For 10 films with (110) faces we list here the ionisation energy, band gap and electron affinity, which were obtained from calculations with PBEsol+D3(BJ), carried out in GPAW. It should be said that the structures were not relaxed in these calculations but had been relaxed beforehand with PBE.

| crystal | crystal structure | film | ionisation energy (eV) | band gap (eV) | electron affinity (eV) |
|---|---|---|---|---|---|
| LiCdAs(110) | half-Heusler | 11.2 Å | 4.3 | 0.33 | 3.9 |
| Sn(110) | diamond | 7.0 Å, H-capped | 4.6 | 0.74 | 3.8 |
| HgTe(110) | – | 7 Å, Te at the surface | 5.0 | 0.72 | 4.3 |
| InCuSe2(110) | I-42d | 8.3 Å | 5.1 | 0.57 | 4.5 |
| BAs(110) | zinc blende | 20.4 Å | 5.1 | 0.25 | 4.8 |
| CdTe(110) | – | 12 Å, Te at the surface | 5.3 | 1.23 | 4.1 |
| GaP(110) | zinc blende | 7.8 Å | 5.4 | 1.28 | 4.1 |
| ZnSe(110) | zinc blende | 18.3 Å | 5.7 | 1.43 | 4.3 |
| GaN(110) | zinc blende | 6.4 Å | 5.9 | 1.55 | 4.3 |
| SiS2(110) | I-42d | 12.0 Å | 6.8 | 2.43 | 4.3 |

Comparing the ionisation energy with the band gap, one finds that the two mostly rise together, a higher ionisation energy going with a larger band gap in most of the table. Compare BAs(110) and Sn(110). Although the ionisation energy of BAs(110) is higher (5.1 eV against 4.6 eV), its band gap (0.25 eV) is smaller than the 0.74 eV of Sn(110).